Formation energy, density, density of states near the Fermi level and volume per atom of crystals of space group P-6m2

Values of formation energy, density, density of states near the Fermi level and volume per atom for 7 crystals of space group P-6m2 are given below. They were computed with VASP 6.6.1 using PBEsol.

| crystal | formation energy (eV/atom) | density (g/cm³) | DOS within 0.2 eV of the Fermi level (states/eV per atom) | volume per atom (Å³) |
|---|---|---|---|---|
| TiCo6W | -0.2271 | 11.015 | 0.9 | 11.0 |
| HfNbNi6 | -0.4324 | 10.673 | 0.6 | 12.1 |
| NiPtRu6 | 0.0799 | 13.509 | 1.2 | 13.2 |
| Al3Cu | -0.0228 | 4.054 | 0.3 | 14.8 |
| Co2BiP | -0.1584 | 9.969 | 0.5 | 14.9 |
| Zn2PBr | -0.1145 | 4.656 | 0.1 | 21.5 |
| Mg7Sn | -0.0598 | 2.667 | 0.5 | 22.5 |

The data show a general tendency for volume per atom to fall as density rises. NiPtRu6 departs from the tendency relative to TiCo6W: density 13.509 g/cm³ against 11.015 g/cm³, volume per atom 13.2 Å³ against 11.0 Å³. Its volume per atom is thus larger although its density is higher. NiPtRu6 takes up more volume per atom than TiCo6W but is still denser, because its atoms weigh more on average, 108 u compared with 73 u. The largest value of volume per atom belongs to Mg7Sn (22.5 Å³), the smallest to TiCo6W (11.0 Å³).